Maximum zone-centre phonon frequency without LO shift, density and volume per atom for a set of crystals that contain carbon

Below are maximum zone-centre phonon frequency without LO shift, density and volume per atom of 7 crystals that contain carbon, calculated with r2SCAN using VASP 6.6.1.

```json
[
  {"crystal": "Hf2CN", "structure": "P-3m1", "max. phonon at Γ, no LO shift (cm⁻¹)": 720, "density (g/cm³)": 13.24, "volume per atom (Å³)": 12.0},
  {"crystal": "HfC", "structure": "zinc blende", "max. phonon at Γ, no LO shift (cm⁻¹)": 564, "density (g/cm³)": 10.00, "volume per atom (Å³)": 15.8},
  {"crystal": "GeC", "structure": "rock salt", "max. phonon at Γ, no LO shift (cm⁻¹)": 158, "density (g/cm³)": 6.85, "volume per atom (Å³)": 10.3},
  {"crystal": "ZrSiC2", "structure": "P3m1", "max. phonon at Γ, no LO shift (cm⁻¹)": 860, "density (g/cm³)": 4.45, "volume per atom (Å³)": 13.4},
  {"crystal": "MgScGaC2", "structure": "P-4m2", "max. phonon at Γ, no LO shift (cm⁻¹)": 544, "density (g/cm³)": 3.72, "volume per atom (Å³)": 14.6},
  {"crystal": "AgCSN", "structure": "P6_3mc", "max. phonon at Γ, no LO shift (cm⁻¹)": 2247, "density (g/cm³)": 3.05, "volume per atom (Å³)": 22.6},
  {"crystal": "CuCSN", "structure": "P6_3mc", "max. phonon at Γ, no LO shift (cm⁻¹)": 2237, "density (g/cm³)": 2.98, "volume per atom (Å³)": 16.9}
]
```

On the whole, maximum zone-centre phonon frequency without LO shift follows volume per atom: where the volume per atom is larger, the maximum zone-centre phonon frequency without LO shift tends to be higher. HfC and ZrSiC2 go against this: HfC has the larger volume per atom of the two (15.8 Å³ against 13.4 Å³), yet its maximum zone-centre phonon frequency without LO shift is lower, 564 cm⁻¹ against 860 cm⁻¹. The mean maximum zone-centre phonon frequency without LO shift is 1735 cm⁻¹ among the 3 crystals that contain nitrogen and 532 cm⁻¹ among the others.